## Mean nearest-neighbour distance and density of crystals that contain lithium

This table covers 15 crystals that contain lithium. The columns give mean nearest-neighbour distance and density, calculated with r2SCAN in GPAW.

```
crystal	structure	mean nearest-neighbour distance (Å)	density (g/cm³)
Li2InCd	F-43m	2.907	5.291
NaLi2Sb	P6_3mc	2.869	2.862
LiSbSe2	I4_1/amd	2.832	5.165
Li2HgI4	I-4	2.791	4.572
LiBeBi	P4/nmm	2.745	6.409
Li3Al2	R-3m	2.732	1.523
LiGaGe	half-Heusler	2.583	4.673
Li2NbSe2	Fmm2	2.549	4.236
LiAl2Ni	Heusler	2.532	3.973
Li3SbS3	R-3	2.478	2.667
Li6ZnS4	P6_3mc	2.373	2.183
LiAlS2	P3m1	2.232	2.053
NaLiMg2F6	Amm2	2.015	3.066
Li4PH	I4_1/a	2.006	1.142
NaLiC2	Imm2	1.830	1.472
```

Crystals with a larger mean nearest-neighbour distance mostly have a higher density as well. NaLi2Sb does not follow this. Its mean nearest-neighbour distance is larger than that of LiGaGe, 2.869 Å against 2.583 Å. Yet its density is lower: 2.862 g/cm³ against 4.673 g/cm³.

The mean nearest-neighbour distance is almost equal for Li2InCd (2.907 Å) and NaLi2Sb (2.869 Å). The density is not: 5.291 g/cm³ for Li2InCd, 2.862 g/cm³ for NaLi2Sb. The density is highest for LiBeBi (6.409 g/cm³) and lowest for Li4PH (1.142 g/cm³).